This table lists the density and formation energy of 15 crystals that contain sulfur, as calculated with MACE-MPA-0+D3(BJ) in MACE 0.3.16. The mean atomic mass is not a calculated result but follows from the formula.

```
crystal	structure	density (g/cm³)	mean atomic mass (u)	formation energy (eV/atom)
Cd8Te6SeS	Pmm2	5.617	111.0	-0.4134
WSeS	P-3m1	8.615	98.3	-0.7609
Zr2Hf3Se7S3	P3m1	6.435	91.1	-1.4580
BiSb3S6	Cm	5.251	76.7	-0.3814
SnSeS	I2_12_12_1	4.559	76.6	-0.3779
ZrPtS4	P2/m	5.655	69.1	-0.9211
WMo3TeS7	P3m1	6.181	68.6	-0.8624
Ga3InSe2S2	P3m1	4.591	68.3	-0.6188
GaIn3S4	Cm	4.345	67.8	-0.6215
Zn5HgS6	Pm	4.864	60.0	-0.7456
Zr3HfS8	P-4m2	4.843	59.1	-1.4601
MgZnCdS3	P3m1	3.698	49.7	-0.9960
ZnS	NiAs type	5.056	48.7	-0.6201
ScCuS2	R-3m	3.398	43.2	-1.2526
Li3Al2GaS6	C2	2.441	28.1	-1.0881
```

Of all entries, WSeS has the highest density, at 8.615 g/cm³, and Li3Al2GaS6 the lowest, at 2.441 g/cm³. In most cases, the crystals whose mean atomic mass is higher also have a higher density. One exception is SnSeS: its mean atomic mass is higher than that of ZnS (76.6 u against 48.7 u), yet its density is lower (4.559 g/cm³ against 5.056 g/cm³). More room per atom explains why SnSeS is less dense than ZnS even with heavier atoms. Its volume per atom is 27.89 Å³, compared with 16.00 Å³ for ZnS, and density is mean atomic mass divided by volume per atom. The comparison of BiSb3S6 with WMo3TeS7 gives one more exception. Here BiSb3S6 shows the higher mean atomic mass, 76.7 u against 68.6 u, whereas its density of 5.251 g/cm³ is lower than the value of 6.181 g/cm³ for WMo3TeS7. Although the atoms of BiSb3S6 are heavier, it is the less dense of the two because they take up more room, with a volume per atom of 24.24 Å³ against 18.44 Å³ for WMo3TeS7. Since density is the mean atomic mass divided by the volume per atom, this accounts for the difference. A mean density of 3.792 g/cm³ is found for the 3 crystals that contain gallium, against 5.348 g/cm³ for the others.